### Point defects in crystals that contain cobalt: distance to the site's neighbours and change in volume per atom

Listed below are 13 point defects in crystals that contain cobalt together with their distance to the site's neighbours and change in volume per atom, as obtained from calculations with PET-OMat-S in UPET.

| crystal | crystal structure | defect | mean distance to neighbours (Å) | change in volume (%) |
|---|---|---|---|---|
| FeCo3S8 | R-3 | P-doped, cell of 24 atoms | 2.2472 | -0.88 |
| CoNi2Si6 | I4/mmm | Ga-doped, cell of 36 atoms | 2.4060 | 0.59 |
| CoNi3Si8 | Pm-3m | Zn-doped, cell of 24 atoms | 2.4641 | 3.29 |
| MnCo7 | R-3m | Cu-doped, cell of 32 atoms | 2.4646 | 0.28 |
| Co2Ge | Pnma | 25% As | 2.4689 | 0.27 |
| Co2NiSi6 | I4/mmm | Pt-doped, cell of 36 atoms | 2.4723 | 2.09 |
| Co5Pd2 | R-3m | 20% Ni | 2.5453 | -0.04 |
| Fe2Co3Ni3 | P-4m2 | 16.7% Pd | 2.5565 | 3.14 |
| Fe3Co5Pd2 | P3m1 | 11.1% Cu | 2.5756 | 0.33 |
| Co3W | P6_3/mmc | Pt-doped, cell of 24 atoms | 2.5973 | 2.22 |
| FeCo | CsCl type | Pb-doped, cell of 32 atoms | 2.6111 | 3.17 |
| Fe5Co2NiPt2 | P4/mmm | 20% Ag | 2.8114 | 4.25 |
| LuMnCoSi2 | I-4m2 | Ti-doped, cell of 25 atoms | 3.0288 | -1.80 |

Of all crystals listed, Ti-doped LuMnCoSi2 shows the largest distance to the site's neighbours (3.0288 Å). At the other end of the range stands P-doped FeCo3S8, with 2.2472 Å. The distance to the site's neighbours and the change in volume per atom do not appear to be related in any systematic way for these crystals. A similar distance to the site's neighbours does not imply a similar change in volume per atom. For Zn-doped CoNi3Si8 and Co2Ge with 25% As, the distance to the site's neighbours is 2.4641 Å and 2.4689 Å, respectively, while the change in volume per atom is 3.29 % and 0.27 %.